# Volume per atom, minimum optical phonon frequency and density of crystals that contain oxygen

For 8 crystals that contain oxygen, the table gives the volume per atom, minimum optical phonon frequency and density that PBEsol calculations in VASP yield.

```
crystal	volume per atom (Å³)	min. optical phonon at Γ (cm⁻¹)	density (g/cm³)
TiPbSO2 (P4/mmm)	15.1	-302.82	7.021
WO3 (P6/mmm)	15.1	-266.74	6.382
CaWPb2O6 (Fm-3m)	14.2	-197.87	8.615
Mg3Hg2O5 (Immm)	11.6	41.83	7.907
K2MgO2 (Immm)	17.9	82.27	2.493
ZrGeO4 (Pc)	10.5	107.72	5.984
LiNbO3 (R3m)	12.3	141.98	3.997
LiVO2 (R-3m)	8.2	278.60	4.546
```

The minimum optical phonon frequency and the volume per atom tend to move in opposite directions: a higher minimum optical phonon frequency usually comes with a smaller volume per atom. Compare K2MgO2 with CaWPb2O6: the minimum optical phonon frequency is 82.27 cm⁻¹ for K2MgO2 and -197.87 cm⁻¹ for CaWPb2O6, while the volume per atom is 17.9 Å³ and 14.2 Å³. So the crystal with the higher minimum optical phonon frequency here has the larger volume per atom. Of all entries, K2MgO2 has the largest volume per atom, at 17.9 Å³, and LiVO2 the smallest volume per atom, at 8.2 Å³. We write imaginary phonon frequencies as negative values in the table. When one appears, the structure is not stable in the form shown.